This table lists 14 films with (0001) faces. For each one it gives the work function, mean nearest-neighbour distance and surface energy. All values were calculated with PBE in GPAW.

```
crystal         crystal structure    film  work function (eV)  mean nearest-neighbour distance (Å)  surface energy (J/m²)
Ta2NbCo9(0001)              P-3m1   6.3 Å                4.93                                2.521                  2.744
FeCo2(0001)             CdI2 type   6.2 Å                4.91                                2.495                  2.169
Ir(0001)                      hcp  15.6 Å                5.56                                2.706                  2.163
Co(0001)                 P6_3/mmc   6.1 Å                4.97                                2.454                  2.161
MoSi2(0001)                P6_222   6.6 Å                4.16                                2.526                  2.030
TaSiGe(0001)               P3_212   8.9 Å                4.29                                2.603                  2.000
WSi2(0001)                 P6_422   6.6 Å                4.40                                2.536                  1.976
NbGe2(0001)                P6_222  11.4 Å                4.23                                2.636                  1.753
Pd(0001)                      hcp  11.4 Å                5.29                                2.765                  1.243
Li(0001)                      hcp   7.6 Å                3.41                                2.986                  0.519
Te(0001)                   P3_121  21.8 Å                4.72                                2.844                  0.391
Zn(0001)                      hcp  14.8 Å                4.10                                2.656                  0.355
Cd(0001)                      hcp  10.6 Å                3.82                                3.020                  0.204
Cs(0001)                      hcp  17.6 Å                2.07                                5.447                  0.061
```

For the surface energy, the two ends are Ta2NbCo9(0001) at 2.744 J/m² and Cs(0001) at 0.061 J/m². Put the surface energy next to the mean nearest-neighbour distance. Mostly, when one goes up, the other goes down.

But look at Ir(0001) and WSi2(0001). Ir(0001) has the higher surface energy, 2.163 J/m² against 1.976 J/m². Yet its mean nearest-neighbour distance is larger: 2.706 Å against 2.536 Å. Split the table. The 3 crystals that contain cobalt have a mean surface energy of 2.358 J/m². The others have 1.154 J/m².